### Values of static permittivity, effective electron mass, band gap and refractive index in a set of crystals of three elements

We calculated the static permittivity, effective electron mass, band gap and refractive index of 10 crystals of three elements with PBEsol, using VASP 6.6.1, and list them in the following table.

```
crystal                    static relative permittivity  electron mass (mₑ)  band gap (eV)  long-wavelength refractive index
KAlF4 (Cmmm)                                        5.2               0.573          6.648                               1.4
CsKCl2 (Cmcm)                                       8.5               0.426          4.566                               1.6
NbBiO4 (P2/c)                                      48.3               1.054          2.219                               2.6
ScTaO4 (Pc)                                        22.2               1.217          2.941                               2.4
BaSr3S4 (Pm-3m)                                    13.1               0.407          2.122                               2.2
SrIF (P4/nmm)                                       7.8               0.375          4.314                               1.9
YAlAs2 (P3m1)                                      13.1               0.119          0.865                               3.1
AlBN2 (C2)                                         20.8               0.891          2.598                               2.2
NaNO3 (R-3c)                                        5.5               2.473          3.002                               1.5
BaLiF3 (cubic perovskite)                          15.0               0.573          6.610                               1.6
```

- In most cases, the higher the static permittivity, the higher the refractive index.
- Exceptions exist. One is AlBN2, whose static permittivity of 20.8 is higher than the 13.1 of YAlAs2, while its refractive index of 2.2 is lower than the 3.1 of YAlAs2.
- For the 3 crystals that contain oxygen, the mean static permittivity comes to 25.3. The other crystals average 11.9.
- The static permittivity is highest for NbBiO4, at 48.3, and lowest for KAlF4, at 5.2.